Notes on crystals that contain carbon: density of states near the Fermi level, mean nearest-neighbour distance and formation energy

The table below covers 9 crystals that contain carbon. Its columns give the density of states near the Fermi level, mean nearest-neighbour distance and formation energy. None of these values was measured. They come from r2SCAN calculations in VASP.

| crystal | DOS within 0.2 eV of the Fermi level (states/eV per atom) | mean nearest-neighbour distance (Å) | formation energy (eV/atom) |
|---|---|---|---|
| Ta2WCN2 (Pm) | 0.1 | 2.08 | -0.77 |
| Hf5NbC3 (P31m) | 0.7 | 2.24 | -0.75 |
| Ca3Hf3Si2C2 (P-4m2) | 0.5 | 2.44 | -0.27 |
| SnC (WC type) | 0.4 | 2.44 | 1.64 |
| Ta2CS (P6_3/mmc) | 0.4 | 2.30 | -0.82 |
| GeSn4C3 (P-4m2) | 0.1 | 2.27 | 0.71 |
| Ru4SiC3 (R3) | 0.5 | 2.01 | 0.38 |
| Zr3HfC4 (Pm-3m) | 0.1 | 2.35 | -1.10 |
| HfC2 (P6/mmm) | 0.3 | 2.06 | 0.73 |

In this table, the formation energy and the density of states near the Fermi level show no clear relation. The highest formation energy belongs to SnC (1.64 eV/atom). The lowest formation energy belongs to Zr3HfC4 (-1.10 eV/atom).